In the unnamed code, we ran r2SCAN+D4 calculations on 6 crystals of space group P2_1/c that contain oxygen. The table holds the resulting lattice parameter b and volume per atom. Keep in mind that the mean atomic mass is given by the formula. It is not an output of the calculations.

| crystal | b (Å) | mean atomic mass (u) | volume per atom (Å³) |
|---|---|---|---|
| HC5SIO | 6.62 | 26.2 | 16.34 |
| BaCaO4 | 5.22 | 40.2 | 14.99 |
| CaMgO4 | 5.00 | 21.4 | 11.00 |
| H3C4O | 5.18 | 8.4 | 9.97 |
| CaBeO4 | 4.56 | 18.8 | 9.33 |
| H9C14NO | 6.86 | 8.3 | 9.26 |

Crystals with a larger volume per atom tend to have a higher mean atomic mass as well. HC5SIO and BaCaO4 go against this tendency. The volume per atom is 16.34 Å³ for HC5SIO and 14.99 Å³ for BaCaO4, so it is larger for HC5SIO, but the mean atomic mass of HC5SIO is lower: 26.2 u compared with 40.2 u.